### Crystals of space group Pm that contain oxygen compared by maximum zone-centre phonon frequency without LO shift, effective electron mass and minimum optical phonon frequency

This table collects 9 crystals of space group Pm that contain oxygen together with their maximum zone-centre phonon frequency without LO shift, effective electron mass and minimum optical phonon frequency. The values come from calculations with PBEsol, run in VASP 6.6.1.

| crystal | max. phonon at Γ, no LO shift (cm⁻¹) | electron mass (mₑ) | min. optical phonon at Γ (cm⁻¹) |
|---|---|---|---|
| KNaH2O2 | 3693.23 | 0.48 | -274.89 |
| RbNaH2O2 | 3716.89 | 0.49 | -167.22 |
| Ta3VO10 | 989.50 | 0.76 | -138.72 |
| ZrSnPb2O6 | 712.82 | 0.45 | -52.74 |
| TaSbO5 | 884.43 | 0.47 | 65.77 |
| MgZnCd2O4 | 552.41 | 0.14 | 66.73 |
| MgZnO2 | 594.79 | 0.26 | 81.76 |
| MgZn3O4 | 546.32 | 0.19 | 90.95 |
| SiGeSn2O8 | 836.13 | 0.24 | 121.12 |

- Of all the crystals in the table, Ta3VO10 has the largest effective electron mass, 0.76 mₑ, and MgZnCd2O4 has the smallest, 0.14 mₑ.
- Crystals with a higher maximum zone-centre phonon frequency without LO shift mostly have a larger effective electron mass as well.
- Here is one case that does not fit: the maximum zone-centre phonon frequency without LO shift is 3693.23 cm⁻¹ for KNaH2O2 and 989.50 cm⁻¹ for Ta3VO10, while the effective electron mass is 0.48 mₑ for KNaH2O2 and 0.76 mₑ for Ta3VO10, so KNaH2O2 has the smaller effective electron mass of the two.
- The crystals that contain zinc, 3 in all, have a mean effective electron mass of 0.20 mₑ, while the other crystals have a mean of 0.48 mₑ.

If you spot a negative number among the phonon frequencies below, read it as an imaginary frequency. Imaginary frequencies mean the structure is not stable in the form shown.